# Table of formation energy, elastic constant C12 and mean nearest-neighbour distance for crystals of two elements

For 11 crystals of two elements, the table gives the formation energy, elastic constant C12 and mean nearest-neighbour distance. The values come from calculations with PET-OMat-S, carried out in UPET. The mean atomic mass is not a result of the calculations. It follows directly from the formula.

```
crystal	mean atomic mass (u)	formation energy (eV/atom)	C12 (GPa)	mean nearest-neighbour distance (Å)
CsBi2 (cubic Laves)	183.6	-0.286	20.10	3.6770
RbBi2 (cubic Laves)	167.8	-0.294	22.62	3.6261
MgCd3 (P-6m2)	90.4	-0.030	29.20	3.0831
YIn3 (Cu3Au type)	108.3	-0.437	41.23	3.2960
RhPb (NiAs type)	155.1	-0.050	90.81	2.7840
NiPd (P4/mmm)	82.6	0.023	106.88	2.6267
PdSi (P2_13)	67.3	-0.371	132.28	2.5863
HfN (NiAs type)	96.2	-1.775	143.56	2.3027
Al2Co (I4/mmm)	37.6	-0.408	151.10	2.5046
Mn8Cr (I4/mmm)	54.6	0.050	221.08	2.4246
FeN (zinc blende)	34.9	-0.210	231.27	1.8296
```

The elastic constant C12 and the mean nearest-neighbour distance broadly run in opposite directions. The tendency does not hold for YIn3 and MgCd3. Although the elastic constant C12 is higher for YIn3, at 41.23 GPa compared with 29.20 GPa, its mean nearest-neighbour distance of 3.2960 Å is larger than the 3.0831 Å of MgCd3. The elastic constant C12 ranges from 20.10 GPa for CsBi2 to 231.27 GPa for FeN.